Nitrogen-doped crystals that contain carbon and their change in volume per atom and distance to the site's neighbours

Listed here are 14 nitrogen-doped crystals that contain carbon with their change in volume per atom and distance to the site's neighbours. All values were calculated with GFN1-xTB in tblite.

| crystal | crystal structure | defect | change in volume (%) | mean distance to neighbours (Å) |
|---|---|---|---|---|
| C | R-3m | N-doped, −0.75% biaxial strain in the (0001) plane, cell of 32 atoms | 0.3 | 1.3943 |
| Si3Ge2C | P3m1 | N-doped, +2.25% biaxial strain in the (0001) plane, cell of 24 atoms | 0.3 | 1.6932 |
| SiC5 | P3m1 | N-doped, +0.75% biaxial strain in the (0001) plane, cell of 54 atoms | −0.1 | 1.8244 |
| SiC | I-4m2 | N-doped, +1% biaxial strain in the (001) plane, cell of 54 atoms | −0.1 | 1.9254 |
| Si4SnC5 | I-4m2 | N-doped, cell of 50 atoms | −0.4 | 1.9389 |
| Si5SnC6 | P3m1 | N-doped, cell of 36 atoms | −0.5 | 1.9414 |
| Si4GeSnC4 | Cm | N-doped, cell of 30 atoms | −0.5 | 1.9604 |
| Si4PbC5 | P3m1 | N-doped, cell of 30 atoms | −0.1 | 1.9742 |
| HfSi5C6 | Pm | N-doped, cell of 24 atoms | −0.5 | 1.9861 |
| VC | rock salt | N-doped, cell of 32 atoms | −0.3 | 2.0583 |
| GeC | P3m1 | N-doped, cell of 40 atoms | 1.2 | 2.1026 |
| Ti8C5 | R-3m | N-doped, cell of 52 atoms | −0.2 | 2.1191 |
| TiC | rock salt | N-doped, cell of 54 atoms | −0.2 | 2.1397 |
| Ge7C | P-43m | N-doped, cell of 32 atoms | 0.9 | 2.3611 |

- Of all entries, N-doped Ge7C has the largest distance to the site's neighbours (2.3611 Å) and N-doped C the smallest (1.3943 Å).
- The distance to the site's neighbours and the change in volume per atom show no clear relation in this table.
- For N-doped GeC and N-doped Ti8C5, the distance to the site's neighbours is nearly identical (2.1026 Å, 2.1191 Å), while the change in volume per atom is 1.2 % and −0.2 % respectively.